# Calculated mean nearest-neighbour distance and minimum direct gap for crystals of three elements

The following table holds calculated values of the mean nearest-neighbour distance and minimum direct gap for 13 crystals of three elements. The calculations were done with rVV10 in VASP 6.6.1.

```
crystal          structure  mean nearest-neighbour distance (Å)  minimum direct gap (eV)
TiSi2O6                 C2                                1.657                      4.3
AlB5N6               P-62m                                1.493                      3.8
GeSn3O4                 Cm                                2.108                      1.7
ZnSnO2              P4/nmm                                2.100                      1.5
AlGa3P4                 Cm                                2.389                      1.5
WMoSe4               P-3m1                                2.577                      1.1
BaSiO3    cubic perovskite                                2.082                      1.0
GaB2P3                Imm2                                2.048                      0.9
Y2PF3                 Cmmm                                2.279                      0.8
SnSeS                   Cm                                2.679                      0.7
Ge7SnTe8                Cm                                2.893                      0.5
SnSeS                P-3m1                                2.707                      0.5
GeBi2Te4              R-3m                                3.096                      0.5
```

- The mean nearest-neighbour distance ranges from 1.493 Å for AlB5N6 to 3.096 Å for GeBi2Te4.
- A tendency can be seen for the minimum direct gap to be smaller where the mean nearest-neighbour distance is larger.
- This does not hold for AlGa3P4 and GaB2P3. The mean nearest-neighbour distance of AlGa3P4 is larger (2.389 Å against 2.048 Å), but its minimum direct gap is larger, at 1.5 eV against 0.9 eV.
- Another case of this kind is given by GeSn3O4 and BaSiO3. The mean nearest-neighbour distance of GeSn3O4 is larger, at 2.108 Å against 2.082 Å, but the minimum direct gap of GeSn3O4 is larger, with 1.7 eV compared with 1.0 eV for BaSiO3.